### Lattice parameter c, density and band gap of crystals with the wurtzite structure

This table gives lattice parameter c, density and band gap for 15 crystals with the wurtzite structure, all values calculated with r2SCAN+D4 in VASP.

```
crystal,c (Å),density (g/cm³),band gap (eV)
InAs,7.0593,5.6,0.2
GaSb,7.0997,5.6,0.4
GaAs,6.5640,5.3,1.0
CdSe,7.0588,5.6,1.1
InP,6.8198,4.8,1.2
AlSb,7.1607,4.2,1.4
CdS,6.7489,4.8,1.6
GaP,6.3091,4.2,1.8
AlAs,6.5660,3.7,2.1
AlP,6.3274,2.4,2.3
GaN,5.1759,6.1,2.4
SiC,5.0343,3.2,2.6
MgTe,7.4225,3.8,3.2
AlN,4.9611,3.3,5.0
LiCl,6.1919,1.7,6.7
```

The highest density, 6.1 g/cm³, belongs to GaN, the lowest, 1.7 g/cm³, to LiCl. A higher density tends to go with a smaller band gap. The tendency does not hold for GaN and InP: the density of GaN is higher (6.1 g/cm³ against 4.8 g/cm³), while its band gap is larger (2.4 eV against 1.2 eV). A second deviation occurs between MgTe and AlP, where the higher density belongs to MgTe (3.8 g/cm³ against 2.4 g/cm³) but the band gap of MgTe, 3.2 eV, is larger than that of AlP, 2.3 eV.